Films with (001) faces: calculated density of states near the Fermi level and maximum atomic spin moment

The table lists the density of states near the Fermi level and maximum atomic spin moment of 12 films with (001) faces, as calculated with r2SCAN in VASP 6.6.1. The crystal structures had been relaxed with PBE before these calculations were made.

| crystal | crystal structure | film | DOS within 0.2 eV of the Fermi level (states/eV per atom) | max. spin moment of an atom (μB) |
|---|---|---|---|---|
| Cs2Mo(001) | Pnma | 12.6 Å | 0.677 | 4.020 |
| LaMnSi2(001) | Cmcm | 8.1 Å | 0.516 | 3.469 |
| Li2MnCoAs2(001) | P-4m2 | 18.7 Å | 0.477 | 3.459 |
| MnB(001) | – | 8 Å, Mn at the surface | 0.473 | 3.312 |
| Fe(001) | bcc | 9.9 Å | 0.678 | 3.160 |
| MnP(001) | Pnma | 8.8 Å | 0.594 | 3.099 |
| Fe4B3(001) | C2/c | 3.7 Å | 0.383 | 2.792 |
| Mn3FeB4(001) | – | 8 Å, Fe at the surface | 0.392 | 2.543 |
| CrP(001) | Pnma | 11.9 Å | 0.514 | 2.519 |
| Co3Ir2(001) | Immm | 6.5 Å | 1.207 | 2.072 |
| Sr2CrO4(001) | I4/mmm | 19.1 Å | 0.460 | 2.008 |
| Ni2WMo(001) | – | 11 Å, W at the surface | 0.903 | 0.842 |

Of all entries, Cs2Mo(001) has the largest maximum atomic spin moment, at 4.020 μB, while Ni2WMo(001) has the smallest, at 0.842 μB. Across these crystals, the density of states near the Fermi level gives no clear indication of the maximum atomic spin moment.